### The minimum direct gap and ionisation energy of films with (100) faces

This section collects the minimum direct gap and ionisation energy of 12 films with (100) faces. Every value was obtained from HSE06@PBE calculations carried out in GPAW. All structures entering these calculations had previously been relaxed with r2SCAN.

| crystal | crystal structure | film | minimum direct gap (eV) | ionisation energy (eV) |
|---|---|---|---|---|
| YClO(100) | P4/nmm | 3.9 Å | 6.698 | 8.42 |
| Zn2CdS3(100) | Cmc2_1 | 5.9 Å | 3.678 | 7.18 |
| LiC(100) | Immm | 10.9 Å | 4.700 | 6.91 |
| CsCSN(100) | Pnma | 4.0 Å | 5.182 | 6.57 |
| Cd3Se2S(100) | I-4m2 | 8.6 Å | 2.206 | 6.35 |
| MgZn2Te3(100) | Imm2 | 4.4 Å | 3.375 | 6.08 |
| Al2InP3(100) | Imm2 | 5.9 Å | 1.488 | 5.94 |
| HfO2(100) | P4_2/nmc | 5.3 Å | 4.248 | 5.88 |
| Cd3TeSeS(100) | Imm2 | 6.5 Å | 1.954 | 5.84 |
| Mg2SeS(100) | Pmmn | 5.6 Å | 1.400 | 5.29 |
| SiGe2(100) | C2/m | 5.9 Å, H-capped | 2.113 | 4.88 |
| LaHS(100) | P4/nmm | 8.1 Å | 2.245 | 4.56 |

At 6.698 eV, the minimum direct gap of YClO(100) is largest among these crystals, and at 1.400 eV, that of Mg2SeS(100) is smallest. On the whole, the ionisation energy follows the minimum direct gap, with crystals of larger minimum direct gap mostly showing a higher ionisation energy. The trend does not hold for every pair. For LaHS(100) the minimum direct gap is 2.245 eV, larger than the 1.488 eV of Al2InP3(100), but the ionisation energy of LaHS(100) is 4.56 eV, which is lower than the 5.94 eV found for Al2InP3(100). Likewise, HfO2(100) does not follow the tendency when set beside Cd3Se2S(100). Its minimum direct gap of 4.248 eV is larger than the 2.206 eV of Cd3Se2S(100), while its ionisation energy, at 5.88 eV, is lower than the 6.35 eV of Cd3Se2S(100). Cd3Se2S(100) and LaHS(100) have almost the same minimum direct gap, 2.206 eV and 2.245 eV, yet their values of the ionisation energy differ clearly, at 6.35 eV and 4.56 eV.